The table lists the band gaps of 11 crystals of two elements, which we calculate with HSE06 in Quantum ESPRESSO. A relaxation with PBEsol precedes these calculations and fixes the structures. The mean atomic mass does not come from the calculations but follows from the formula.

| crystal | mean atomic mass (u) | band gap (eV) |
|---|---|---|
| CsBr (rock salt) | 106 | 5.50 |
| BaO (P6_3/mmc) | 77 | 3.40 |
| BaO (NiAs type) | 77 | 3.78 |
| HfO2 (P4_2/mnm) | 70 | 5.67 |
| CaS (rock salt) | 36 | 3.35 |
| KS (P6_3/mmc) | 36 | 2.71 |
| MgS (zinc blende) | 28 | 4.51 |
| NaS (P6_3/mmc) | 28 | 2.37 |
| KH (rock salt) | 20 | 4.48 |
| LiS (P6_3/mmc) | 20 | 2.12 |
| BeO (wurtzite) | 13 | 9.51 |

- The table places BeO at the top in band gap, with 9.51 eV, and LiS at the bottom, with 2.12 eV.
- We find no clear link between the mean atomic mass and the band gap in this set.
- In LiS 2.12 eV, NaS 2.37 eV, KS 2.71 eV, each step down the group raises the band gap.
- Splitting the table, we find a mean band gap of 3.01 eV for the 5 crystals that contain sulfur and of 5.39 eV for all others.